### Formation energy, transverse speed of sound and effective hole mass of crystals that contain tantalum

Using GPAW with PBEsol, we computed the formation energy, transverse speed of sound and effective hole mass of 7 crystals that contain tantalum. The table gives the values.

```
crystal                    formation energy (eV/atom)  transverse speed of sound (km/s)  hole mass (mₑ)
TaCu3As2I2 (Cmm2)                               -0.08                             1.706           0.422
TaCoSn (half-Heusler)                           -0.35                             2.842           1.204
TaAgO3 (cubic perovskite)                       -1.96                             3.178           1.595
TaPbNO2 (P4/mmm)                                -1.58                             3.216           0.295
LuTa2AlO8 (Immm)                                -3.03                             3.354           0.906
YTaO4 (Cmmm)                                    -3.19                             3.365           2.305
YTaSi2O8 (I-4)                                  -2.97                             4.058           1.487
```

As a tendency, a higher transverse speed of sound went with a lower formation energy in this table. TaPbNO2 and TaAgO3 went against the tendency. The transverse speed of sound was higher for TaPbNO2 (3.216 km/s) than for TaAgO3 (3.178 km/s), while the formation energy of TaPbNO2 (-1.58 eV/atom) was higher than that of TaAgO3 (-1.96 eV/atom).